# Minimum direct gaps for a set of crystals that contain indium

For 9 crystals that contain indium, minimum direct gaps were computed at the LDA level using FLEUR MaX-R8.1 and are summarized in the table. Crystal structures were relaxed beforehand with r2SCAN+D3(BJ). Unlike the other columns, the mean atomic mass follows from the chemical formula rather than from calculation.

| crystal | structure | minimum direct gap (eV) | mean atomic mass (u) |
|---|---|---|---|
| InTe | R3m | 0.16 | 121 |
| InSe | P-6m2 | 0.17 | 97 |
| InSe | R3m | 0.18 | 97 |
| In2SeS | P-6m2 | 0.34 | 85 |
| InS | P-6m2 | 0.58 | 73 |
| InS | P6_3/mmc | 0.61 | 73 |
| InBPN | P-6m2 | 0.84 | 43 |
| InSe | C2/m | 1.09 | 97 |
| InS | C2/m | 1.48 | 73 |

The minimum direct gap ranges from 0.16 eV for InTe to 1.48 eV for InS (C2/m). A larger minimum direct gap is mostly accompanied by a lower mean atomic mass. InSe (C2/m) deviates from this trend: its minimum direct gap (1.09 eV) exceeds that of InS (P-6m2) (0.58 eV), yet its mean atomic mass (97 u) is higher than that of InS (P-6m2) (73 u). A second exception is InS (C2/m) against InBPN: the minimum direct gap of InS (C2/m) is larger (1.48 eV against 0.84 eV), yet its mean atomic mass is higher (73 u against 43 u).